The table below lists the volume per atom and density of 9 crystals of space group P3m1, calculated with MACE-MPA-0+D3(BJ) in MACE. The mean atomic mass requires no calculation of the kind reported here, since it is fixed by the chemical formula.

```
crystal	volume per atom (Å³)	mean atomic mass (u)	density (g/cm³)
AlBP2	15.248	24.93	2.7
Si7PbC8	11.270	31.24	4.6
ScGaN2	12.680	35.67	4.7
Al2GaAs3	22.807	58.08	4.2
LuGaO3	12.160	58.54	8.0
Ga3InSeS3	23.988	62.39	4.3
Sn4Se3S5	23.513	72.67	5.1
Zn2CdSe3	24.751	80.01	5.4
BiSb5Te6	31.735	131.95	6.9
```

The largest volume per atom in the table belongs to BiSb5Te6, with 31.735 Å³. At the other end of the range lies Si7PbC8, with 11.270 Å³. In the majority of cases, the crystals of higher mean atomic mass are also those of larger volume per atom. One departure from the trend concerns LuGaO3 and AlBP2. With 58.54 u against 24.93 u, LuGaO3 has the higher mean atomic mass, but its volume per atom (12.160 Å³) is smaller than that of AlBP2 (15.248 Å³). Of the crystals in the table, 3 contain selenium. Their volume per atom averages 24.084 Å³, against 17.650 Å³ for the others. For Al2GaAs3 the mean atomic mass is 58.08 u, for LuGaO3 it is 58.54 u, practically the same. Their volume per atom, however, is 22.807 Å³ and 12.160 Å³ respectively.